Using PET-OMat-S in UPET 0.3.1, we calculated the volume per atom and maximum zone-centre phonon frequency without LO shift of 16 crystals of space group Cmcm, which the table below summarizes.

| crystal | volume per atom (Å³) | max. phonon at Γ, no LO shift (cm⁻¹) |
|---|---|---|
| Li2FeO4 | 10.9 | 845.27 |
| K4Bi3 | 44.2 | 122.65 |
| Na2PdAs2 | 23.3 | 276.43 |
| LaGa2Co | 19.8 | 218.20 |
| Ta2WSi3 | 16.3 | 436.45 |
| CsCu2Cl3 | 27.8 | 278.56 |
| AgPdSi2 | 16.6 | 417.28 |
| Ta2WC3 | 11.0 | 645.48 |
| Ta2WGe3 | 17.5 | 273.12 |
| TaSbO5 | 18.8 | 996.25 |
| MgCdCuO3 | 12.7 | 591.33 |
| NaMgVO4 | 12.4 | 898.90 |
| SrPtS2O | 20.1 | 530.87 |
| CoRh | 12.7 | 289.12 |
| HfTa2C3 | 11.6 | 627.64 |
| YSi | 21.7 | 334.11 |

TaSbO5 has the highest maximum zone-centre phonon frequency without LO shift in the table, and K4Bi3 has the lowest maximum zone-centre phonon frequency without LO shift. A higher maximum zone-centre phonon frequency without LO shift is, in most cases, accompanied by a smaller volume per atom. TaSbO5 departs from this trend. Its maximum zone-centre phonon frequency without LO shift is higher than that of MgCdCuO3 (996.25 cm⁻¹ against 591.33 cm⁻¹), yet its volume per atom is larger (18.8 Å³ against 12.7 Å³). The 5 crystals that contain oxygen have a mean maximum zone-centre phonon frequency without LO shift of 772.52 cm⁻¹, compared with 356.28 cm⁻¹ for the others.